All 7 crystals of space group I-4m2 in the table were run through VASP with optB86b-vdW to obtain their mean nearest-neighbour distance, density and band gap.

```
crystal    mean nearest-neighbour distance (Å)  density (g/cm³)  band gap (eV)
GaIn2Sb2P                                2.642              5.3            0.0
Zn5Se3S2                                 2.399              4.8            1.4
In5As4P                                  2.635              5.3            0.0
Hg5Se3S2                                 2.627              7.6            0.0
Cd5Se3S2                                 2.600              5.2            0.6
AlB2N3                                   1.652              3.4            3.3
AlIn2N3                                  2.046              6.0            0.5
```

- Range of density: from 3.4 g/cm³ for AlB2N3 up to 7.6 g/cm³ for Hg5Se3S2.
- There is a general tendency for a larger band gap to come with a lower density.
- Not every pair follows the tendency. The band gap of AlIn2N3 is larger than that of GaIn2Sb2P (0.5 eV versus 0.0 eV), while its density of 6.0 g/cm³ is higher than the 5.3 g/cm³ of GaIn2Sb2P.
- Replacing one element by the next one down its group raises the density every time: Zn5Se3S2 4.8 g/cm³, Cd5Se3S2 5.2 g/cm³, Hg5Se3S2 7.6 g/cm³.